# Table of linear thermal expansion coefficient at 300 K, Debye temperature and heat capacity at 300 K for crystals of space group P3m1

For 12 crystals of space group P3m1, we report the linear thermal expansion coefficient at 300 K, Debye temperature and heat capacity at 300 K as obtained from calculations with PET-OMAD-S, run in UPET 0.3.1. Unlike the other columns, the mean atomic mass is not calculated in these runs. It is derived from the formula alone.

```
crystal     mean atomic mass (u)  linear thermal expansion at 300 K (×10⁻⁶/K)  elastic Debye temperature (K)  isobaric heat capacity at 300 K (J/(K·mol of atoms))
MgBeSe2                    47.81                                         7.19                          319.2                                                  21.9
Cd2SeS                     83.96                                         4.57                          192.3                                                  23.7
MgCd2Se3                   81.01                                         3.97                          184.7                                                  23.8
YScAlN3                    33.81                                         9.10                          716.1                                                  19.5
ScInN2                     46.95                                         2.88                          406.1                                                  19.2
CaGeBH                     31.13                                         6.89                          608.4                                                  16.1
WSi3C4                     39.52                                         2.69                          643.8                                                  15.4
Zn2CdTeSe2                 88.12                                         6.81                          215.2                                                  24.1
Al2GaSb3                   81.49                                         4.14                          262.6                                                  23.2
CaMgCdSb2                  84.06                                        15.12                          238.0                                                  24.5
InB2N3                     29.74                                         5.80                          722.8                                                  14.6
SrGaSiH                    46.61                                        18.08                          376.0                                                  19.3
```

As a rule, though not without exceptions, the crystals whose mean atomic mass is higher are also those whose heat capacity at 300 K is higher. Set against YScAlN3, ScInN2 breaks the pattern: with 46.95 u its mean atomic mass is higher than the 33.81 u of YScAlN3, but with 19.2 J/(K·mol of atoms) its heat capacity at 300 K is lower than the 19.5 J/(K·mol of atoms) of YScAlN3. The mean heat capacity at 300 K is 24.0 J/(K·mol of atoms) among the 4 crystals that contain cadmium and 18.6 J/(K·mol of atoms) among the rest. Of all entries, CaMgCdSb2 has the highest heat capacity at 300 K, at 24.5 J/(K·mol of atoms), while InB2N3 has the lowest heat capacity at 300 K, at 14.6 J/(K·mol of atoms).